# Volume per atom and density for a set of crystals of space group P4/mmm

The values of volume per atom and density below were calculated, not measured. They cover 9 crystals of space group P4/mmm and were obtained with PBEsol in VASP. The mean atomic mass is not a result of the calculations. It follows from the formula.

```
crystal,volume per atom (Å³),density (g/cm³),mean atomic mass (u)
TaNb4VN6,10.22,9.3,57.3
NaScTi2O6,10.95,3.9,26.0
Al5Ni3,12.73,5.1,38.9
CoW,12.73,15.8,121.4
Al2CuRh,13.05,7.0,55.1
HfTi,19.04,9.9,113.2
BaSrBiSb5,29.39,7.4,130.3
CaTe3,31.70,5.5,105.7
Cs2AgBiI6,43.40,5.1,134.4
```

Crystals with a larger volume per atom mostly have a higher mean atomic mass as well. The tendency does not hold for Al5Ni3 and TaNb4VN6. Al5Ni3 has a larger volume per atom (12.73 Å³ vs. 10.22 Å³). Its mean atomic mass is nonetheless lower (38.9 u vs. 57.3 u). The volume per atom ranges from 10.22 Å³ for TaNb4VN6 to 43.40 Å³ for Cs2AgBiI6.